Computed extinction coefficient at 193 nm, reflectance at 589 nm and refractive index at 193 nm for crystals that contain sulfur

For 6 crystals that contain sulfur, the table gives the extinction coefficient at 193 nm, reflectance at 589 nm and refractive index at 193 nm as mTASK calculations in VASP yield them. All calculations start from structures that r2SCAN had already relaxed.

```
crystal   structure  extinction coefficient at 193 nm  reflectance at 589 nm (%)  refractive index at 193 nm
Ga2TeSeS         Cc                             1.478                      17.01                        2.20
CdS       rock salt                             2.355                      19.66                        1.48
Cd3HgS4       Pm-3m                             2.135                      21.14                        1.42
CdHgS2       P4/mmm                             2.022                      23.20                        1.38
CdHg3S4       Pm-3m                             1.811                      26.10                        1.26
HgS       rock salt                             1.516                      29.28                        1.09
```

The reflectance at 589 nm varies from crystal to crystal without any evident link to the extinction coefficient at 193 nm.